The numbers in this table are calculated, not measured: minimum direct gaps for 14 crystals of four elements, from B3LYP runs in the unnamed plane-wave code. All geometries had been relaxed with PBEsol before this step. The mean atomic mass doesn't depend on the calculations at all. It follows from the formula.

| crystal | structure | mean atomic mass (u) | minimum direct gap (eV) |
|---|---|---|---|
| BaZrAl2O6 | R32 | 37.85 | 4.938 |
| Ba2Ti3PbO9 | P4/mmm | 51.30 | 3.630 |
| NaLiGa2Se4 | C222_1 | 60.66 | 3.207 |
| Al2Ga2InN5 | R3m | 37.83 | 3.538 |
| Ga2In3As2P3 | R3m | 72.67 | 1.095 |
| Ba2CaTi3O9 | P4/mmm | 40.16 | 3.785 |
| Zn2Cd2SeS3 | P3m1 | 66.34 | 2.185 |
| SiGeSn2O8 | Cmm2 | 38.84 | 3.622 |
| InGaZnO4 | R3m | 44.85 | 3.292 |
| SnPb3Te2Se2 | R3m | 144.18 | 1.092 |
| Zr2SiGeO8 | Cmm2 | 34.26 | 4.611 |
| GaInCdO4 | R3m | 51.56 | 2.571 |
| Sc2Al2InN5 | R3m | 32.87 | 3.328 |
| GaInSbAs | P3m1 | 95.31 | 0.631 |

Roughly speaking, minimum direct gap runs against mean atomic mass: a higher mean atomic mass mostly goes with a smaller minimum direct gap. Not every pair follows it. For Ba2CaTi3O9 the mean atomic mass is 40.16 u and for Sc2Al2InN5 it is 32.87 u, but the minimum direct gap of Ba2CaTi3O9 (3.785 eV) is larger than that of Sc2Al2InN5 (3.328 eV).